### Table of minimum direct gaps for crystals of three elements

Listed here are 10 crystals of three elements with their minimum direct gaps, calculated at the SCAN level using GPAW 26.7.0. The crystal structures were relaxed beforehand with a different method, PBE. The mean atomic mass follows directly from the formula and does not depend on the calculations.

```json
[
  {"crystal": "Al3InO6 (R3)", "minimum direct gap (eV)": 4.21, "mean atomic mass (u)": 29.2},
  {"crystal": "GaCuO2 (P6_3/mmc)", "minimum direct gap (eV)": 1.88, "mean atomic mass (u)": 41.3},
  {"crystal": "ZnSnN2 (R-3m)", "minimum direct gap (eV)": 0.98, "mean atomic mass (u)": 53.0},
  {"crystal": "YInN2 (R-3m)", "minimum direct gap (eV)": 2.13, "mean atomic mass (u)": 57.9},
  {"crystal": "Hf2GeO6 (C2)", "minimum direct gap (eV)": 4.92, "mean atomic mass (u)": 58.4},
  {"crystal": "GaIn3S6 (R3)", "minimum direct gap (eV)": 0.81, "mean atomic mass (u)": 60.7},
  {"crystal": "MgZnSe2 (P6_3mc)", "minimum direct gap (eV)": 2.05, "mean atomic mass (u)": 61.9},
  {"crystal": "SrHfO3 (I4/mcm)", "minimum direct gap (eV)": 4.61, "mean atomic mass (u)": 62.8},
  {"crystal": "Ga3As2P (I-4m2)", "minimum direct gap (eV)": 0.94, "mean atomic mass (u)": 65.0},
  {"crystal": "AlAgTe2 (I-42d)", "minimum direct gap (eV)": 1.36, "mean atomic mass (u)": 97.5}
]
```

At 4.92 eV, the minimum direct gap of Hf2GeO6 is the largest in the set. The smallest minimum direct gap belongs to GaIn3S6, with 0.81 eV. The minimum direct gap does not follow the mean atomic mass in any evident way here. MgZnSe2 and SrHfO3 are almost alike in mean atomic mass, at 61.9 u and 62.8 u, while their minimum direct gap differs clearly, being 2.05 eV for MgZnSe2 and 4.61 eV for SrHfO3.